For 9 oxygen interstitials, the defect formation energy, gap between filled and empty levels and maximum shift of a host atom were calculated with PBEsol in VASP and are given in the table.

```
crystal    crystal structure                            defect  defect formation energy (eV)  gap between filled and empty levels (eV)  max. shift of a host atom (Å)
Zr3Si3N8                  R3  O interstitial, cell of 29 atoms                          -1.7                                      2.55                           0.78
Al2GaAsP2               Imm2  O interstitial, cell of 31 atoms                          -2.1                                      1.44                           0.45
MgZn4O5                  I-4  O interstitial, cell of 31 atoms                           1.5                                      1.25                           0.82
AlAs             zinc blende  O interstitial, cell of 33 atoms                          -1.7                                      1.22                           0.74
Ga2InP3                 P3m1  O interstitial, cell of 25 atoms                          -1.6                                      0.93                           0.47
Al2InN3                 P3m1  O interstitial, cell of 37 atoms                           0.3                                      0.71                           0.67
CuH                 wurtzite  O interstitial, cell of 49 atoms                          -1.1                                      0.69                           0.83
Pb2TeS                  R-3m  O interstitial, cell of 29 atoms                          -0.4                                      0.30                           0.66
Na2CuF4               P2_1/c  O interstitial, cell of 29 atoms                           1.7                                      0.00                           1.77
```

The gap between filled and empty levels ranges from 0.00 eV for the O interstitial in Na2CuF4 to 2.55 eV for the O interstitial in Zr3Si3N8. Crystals with a higher defect formation energy tend to have a smaller gap between filled and empty levels. Compared with the O interstitial in CuH, the O interstitial in MgZn4O5 goes against the tendency. Its defect formation energy is higher (1.5 eV against -1.1 eV), but its gap between filled and empty levels is larger (1.25 eV against 0.69 eV).

The defects are neutral. For their energies, atoms are taken from or given to the pure elements.